Calculated Fermi velocities of crystals that contain silver

This table gives calculated values, not measured ones: the Fermi velocities of 9 crystals that contain silver, obtained with LDA in Quantum ESPRESSO 7.5. Before these calculations, we relax all crystal structures with r2SCAN. Unlike the other columns, the mean atomic mass requires no calculation beyond the formula.

```
crystal   structure  mean Fermi velocity (×10⁵ m/s)  mean atomic mass (u)
AgAu3          Pmm2                           10.94                174.69
InCuAg2        P3m1                           10.62                 98.53
Ag3Sb          Pmm2                            9.47                111.34
AgPt           R-3m                            8.21                151.48
CoAgSn2       P-3m1                            5.30                101.06
TiAlAg2      P4/mmm                            4.30                 72.65
NbCoAgRh       Pmmm                            3.79                 90.65
TiAgRuW        P4mm                            3.31                110.16
NiAgO2         R-3m                            2.44                 49.64
```

The highest Fermi velocity belongs to AgAu3 (10.94 ×10⁵ m/s), the lowest to NiAgO2 (2.44 ×10⁵ m/s). Crystals with a higher Fermi velocity mostly have a higher mean atomic mass as well. Counter to this tendency, the mean atomic mass of InCuAg2 (98.53 u) is lower than that of AgPt (151.48 u), even though the Fermi velocity of InCuAg2 is higher (10.62 ×10⁵ m/s vs 8.21 ×10⁵ m/s). TiAlAg2 and TiAgRuW also depart from the tendency: TiAlAg2 has the higher Fermi velocity (4.30 ×10⁵ m/s against 3.31 ×10⁵ m/s), yet its mean atomic mass is lower (72.65 u against 110.16 u).